Below are 11 crystals that contain ruthenium. For each one, the table gives maximum zone-centre phonon frequency without LO shift, density and formation energy. The values come from PET-OMat-S calculations in UPET 0.3.1.

```
crystal              max. phonon at Γ, no LO shift (cm⁻¹)  density (g/cm³)  formation energy (eV/atom)
Al5Ru (R-3c)                                       391.15             4.34                      −0.277
YRu3SiSn (P-6m2)                                   380.39             8.26                      −0.324
Co3Ru2Si10 (I4/mmm)                                372.13             5.29                      −0.376
Ru4GeSn (P-6)                                      329.10            10.44                       0.243
Al8Ag2PtRu (C2)                                    318.17             6.04                      −0.235
NiRu3 (P-6m2)                                      271.65            11.41                       0.069
CoCuRu2 (Pmm2)                                     256.71            10.61                       0.231
NiRhRu (P3m1)                                      249.31            11.16                       0.095
RuSb2 (Pnnm)                                       234.68             8.74                      −0.216
NiRu2Mo (P-6m2)                                    232.23            10.85                       0.096
TaRu2W (Pmmm)                                      206.85            15.16                      −0.059
```

Sort the crystals by density. The maximum zone-centre phonon frequency without LO shift then mostly falls along the list. So a higher density tends to go with a lower maximum zone-centre phonon frequency without LO shift. The tendency does not hold for NiRu3 and RuSb2. The density is 11.41 g/cm³ for NiRu3 and 8.74 g/cm³ for RuSb2. The maximum zone-centre phonon frequency without LO shift is 271.65 cm⁻¹ for NiRu3 and 234.68 cm⁻¹ for RuSb2, so higher for NiRu3. Al5Ru has the highest maximum zone-centre phonon frequency without LO shift, at 391.15 cm⁻¹. TaRu2W has the lowest, at 206.85 cm⁻¹.